For 11 crystals of four elements, the table gives bulk modulus and elastic constant C44 as calculated with SevenNet-l3i5 in SevenNet 0.13.0.

| crystal | bulk modulus (GPa) | C44 (GPa) |
|---|---|---|
| K2Pb2CS (P3m1) | 17.7 | 6.53 |
| La6ZnSiC2 (P4/mmm) | 61.0 | 18.75 |
| Mg2GeSnS6 (R3) | 67.0 | 19.82 |
| AlGaIn2S6 (P-6m2) | 75.3 | 34.43 |
| CaSnBi2O6 (R-3) | 72.7 | 37.14 |
| CoNiIrSi6 (I4mm) | 167.2 | 47.98 |
| LuAlGa2O6 (R3) | 176.8 | 70.54 |
| TiZn2SiO6 (P4/mmm) | 209.8 | 72.09 |
| Hf2SiGeO8 (I-4) | 225.4 | 72.58 |
| Zr3Co3SiGe2 (P-6) | 160.3 | 78.79 |
| ZrHf2TiN4 (P4mm) | 260.4 | 98.48 |

ZrHf2TiN4 has the highest elastic constant C44, 98.48 GPa, and K2Pb2CS the lowest, 6.53 GPa. The bulk modulus mostly rises with the elastic constant C44: a higher elastic constant C44 tends to mean a higher bulk modulus. Compare Zr3Co3SiGe2 with LuAlGa2O6: elastic constant C44 78.79 GPa against 70.54 GPa, bulk modulus 160.3 GPa against 176.8 GPa. The elastic constant C44 of Zr3Co3SiGe2 is higher, and still its bulk modulus is lower. The 3 crystals that contain sulfur have a mean elastic constant C44 of 20.26 GPa, the others one of 62.04 GPa.